### Computed maximum gap near the Fermi level, change in volume per atom and distance to the site's neighbours for point defects in crystals that contain phosphorus

For 14 point defects in crystals that contain phosphorus I computed the maximum gap near the Fermi level, change in volume per atom and distance to the site's neighbours with PBE. The calculations were carried out in VASP, and the table summarizes the results.

```
crystal     crystal structure                                                               defect  max. gap near the Fermi level (eV)  change in volume (%)  mean distance to neighbours (Å)
Li3PO4                 Pmn2_1                                           Si-doped, cell of 32 atoms                                5.74                 1.294                             1.64
P3N5                     Imm2                                                             16.7% Si                                2.63                 1.773                             1.70
GaBP2                     R3m   Si-doped, +1% biaxial strain in the (0001) plane, cell of 28 atoms                                0.85                -0.311                             2.25
Al3Ga4P7                  R3m                                                               25% Si                                0.27                -1.341                             2.31
AlGa3As2P2                 Pm                    16.7% Si, +1.6% biaxial strain in the (001) plane                                0.80                -1.044                             2.35
Ga2InAsP2               I-4m2                                           Ge-doped, cell of 30 atoms                                0.46                 0.189                             2.45
AlP                      Imm2  Ge-doped, +0.8% biaxial strain in the (110) plane, cell of 32 atoms                                1.22                 0.504                             2.46
AlGaInBP4                  Pm                                           Cd-doped, cell of 32 atoms                                0.28                -0.793                             2.47
Al2GaInP4                  Pm                                                             6.25% Ge                                0.96                 0.846                             2.50
MgSiP2                  I-42d                                                               10% In                                1.42                 1.992                             2.54
AlIn2As2P                  Cm                                                             16.7% Si                                0.40                 0.524                             2.54
GaP                     I-4m2                    12.5% Sn, +2.4% biaxial strain in the (001) plane                                0.78                 1.809                             2.56
InP               zinc blende                                           Hg-doped, cell of 32 atoms                                0.35                -0.185                             2.57
Al2AsP                   P3m1                                           Te-doped, cell of 36 atoms                                1.70                 1.411                             2.69
```

On the whole, the maximum gap near the Fermi level rises with the change in volume per atom: where the change in volume per atom is larger, the maximum gap near the Fermi level is mostly larger too. I find a departure from this tendency in AlIn2As2P with 16.7% Si and Si-doped GaBP2. The change in volume per atom is 0.524 % for AlIn2As2P with 16.7% Si and -0.311 % for Si-doped GaBP2, so it is larger for AlIn2As2P with 16.7% Si, yet the maximum gap near the Fermi level of AlIn2As2P with 16.7% Si, 0.40 eV, is smaller than the 0.85 eV of Si-doped GaBP2.